What follows is a table of 16 films with (11-20) faces with their ionisation energy, band gap and electron affinity, each value calculated with r2SCAN+D3(BJ) in the unnamed plane-wave code.

| crystal | crystal structure | film | ionisation energy (eV) | band gap (eV) | electron affinity (eV) |
|---|---|---|---|---|---|
| Sr2N(11-20) | R-3m | 7.6 Å | 2.12 | 0.2 | 1.95 |
| Mg3N2(11-20) | R-3c | 5.4 Å | 2.86 | 0.5 | 2.35 |
| ScInN2(11-20) | R-3m | 8.2 Å | 4.01 | 0.3 | 3.70 |
| CuScO2(11-20) | P6_3/mmc | 8.1 Å | 4.17 | 2.5 | 1.72 |
| KYS2(11-20) | R-3m | 6.1 Å | 4.45 | 2.2 | 2.29 |
| Ca2SF2(11-20) | P-3m1 | 9.7 Å | 4.77 | 3.6 | 1.20 |
| ZnSiN2(11-20) | P3m1 | 10.7 Å | 5.09 | 1.3 | 3.76 |
| GaInAsP(11-20) | R3m | 12.4 Å | 5.30 | 1.4 | 3.92 |
| NaAuSe(11-20) | P6_3/mmc | 8.8 Å | 5.40 | 2.3 | 3.10 |
| GaInP2(11-20) | P3m1 | 10.0 Å | 5.49 | 1.7 | 3.81 |
| InBiO3(11-20) | R3c | 8.8 Å | 6.10 | 2.5 | 3.55 |
| KClO3(11-20) | R3m | 14.3 Å | 6.69 | 5.6 | 1.05 |
| ScAlO3(11-20) | R3c | 5.1 Å | 6.72 | 4.2 | 2.55 |
| LiTaO3(11-20) | R3c | 10.3 Å | 7.26 | 4.0 | 3.24 |
| ZnGeO3(11-20) | R-3 | 7.5 Å | 7.48 | 2.6 | 4.87 |
| LiSbO3(11-20) | R-3 | 10.4 Å | 7.64 | 2.8 | 4.82 |

Of all the crystals in the table, LiSbO3(11-20) has the highest ionisation energy, at 7.64 eV, while Sr2N(11-20) has the lowest, at 2.12 eV. The ionisation energy and the band gap broadly go together here, so that a higher ionisation energy usually comes with a larger band gap. GaInAsP(11-20) and CuScO2(11-20) go against the trend. With an ionisation energy of 5.30 eV, GaInAsP(11-20) lies above CuScO2(11-20) at 4.17 eV, while its band gap is smaller, at 1.4 eV against 2.5 eV. Averaged over the 4 crystals that contain nitrogen, the ionisation energy is 3.52 eV, compared with 5.96 eV for the rest.